### Crystals of three elements: calculated mean nearest-neighbour distance and formation energy

We calculated the mean nearest-neighbour distance and formation energy of 11 crystals of three elements with SevenNet-l3i5, using SevenNet, and the results are collected in the following table. The mean atomic mass was obtained from the formula and not from the calculations.

```
crystal        structure  mean nearest-neighbour distance (Å)  mean atomic mass (u)  formation energy (eV/atom)
BaTiSb2           I4/mmm                                 3.08                   107                      -0.686
HgCdTe2              R3m                                 2.87                   142                      -0.321
TiAgRu2          Heusler                                 2.71                    89                       0.062
Ta6CuAu             Pm-3                                 2.66                   168                       0.061
PbHF        half-Heusler                                 2.55                    76                      -0.863
Ni6HgSn             R-3m                                 2.54                    84                       0.043
CoCu2Ru          Heusler                                 2.54                    72                       0.348
Ga2InAs3          Cmc2_1                                 2.52                    80                      -0.304
Co2Pt3Si10        I4/mmm                                 2.39                    66                      -0.485
ScAuO2              R-3m                                 2.09                    68                      -2.217
ZrSiO4              R-3m                                 1.97                    31                      -2.380
```

The largest mean nearest-neighbour distance in the table is that of BaTiSb2, at 3.08 Å, whereas ZrSiO4, at 1.97 Å, has the smallest. The mean nearest-neighbour distance tends to be larger where the mean atomic mass is higher, although the trend is not strict. One departure from the trend involves Ta6CuAu and BaTiSb2: Ta6CuAu has the higher mean atomic mass of the two (168 u versus 107 u) but the smaller mean nearest-neighbour distance (2.66 Å versus 3.08 Å).